VASP calculations with HSE06 give the maximum atomic spin moment and band gap of the 7 crystals that contain oxygen listed here. The calculations use structures previously relaxed with PBEsol. The column of mean atomic mass follows directly from each formula.

```
crystal    structure  mean atomic mass (u)  max. spin moment of an atom (μB)  band gap (eV)
TaCrO4        I4_1md                    49                             2.886           3.74
BaTiFe2O6         R3                    39                             4.108           3.06
NdSiO           R-3m                    63                             2.815           0.73
HfRuSn2O6     P4/mmm                    61                             1.399           0.00
V3O4           Fd-3m                    31                             2.270           0.00
Ba2TiRuO6     P4/mmm                    52                             1.393           0.00
Ba2NbRuO6     P4/mmm                    56                             0.829           0.00
```

The maximum atomic spin moment is largest for BaTiFe2O6, at 4.108 μB, and smallest for Ba2NbRuO6, at 0.829 μB. A larger maximum atomic spin moment tends to go with a larger band gap. BaTiFe2O6 and TaCrO4 run against this trend. The maximum atomic spin moment of BaTiFe2O6 is larger (4.108 μB against 2.886 μB), but its band gap is smaller (3.06 eV against 3.74 eV). Averaged over the 3 crystals that contain ruthenium, the maximum atomic spin moment is 1.207 μB. The remaining crystals average 3.020 μB.